For 11 crystals of space group P4/mmm that contain sulfur, the mean nearest-neighbour distance and formation energy given here were computed at the PBEsol level using GPAW. The mean atomic mass column follows from the formula of each crystal and is included for reference.

```
crystal   mean nearest-neighbour distance (Å)  mean atomic mass (u)  formation energy (eV/atom)
Na4OsSN2                               2.3129                  42.8                      -0.369
ScP2S4I                                2.4118                  45.3                      -0.542
LiSbS2                                 2.6234                  48.2                      -0.696
ScAs2S4I                               2.5149                  56.2                      -0.560
Ti2InS4I                               2.4601                  58.2                      -0.778
ScSb2S4I                               2.6771                  68.0                      -0.651
BaHfSO2                                2.3636                  76.0                      -2.753
Sn2SeS                                 2.9210                  87.1                      -0.439
ScBi2S4I                               2.7543                  89.8                      -0.697
Sn4Se3S                                2.9159                  93.0                      -0.440
Pb2TeS                                 3.0902                 143.5                      -0.372
```

The mean nearest-neighbour distances and mean atomic masses broadly follow each other: where the mean nearest-neighbour distance is larger, the mean atomic mass is mostly higher too. The trend does not hold for LiSbS2 and BaHfSO2. Although the mean nearest-neighbour distance of LiSbS2 is larger (2.6234 Å compared with 2.3636 Å), its mean atomic mass of 48.2 u is lower than the 76.0 u of BaHfSO2.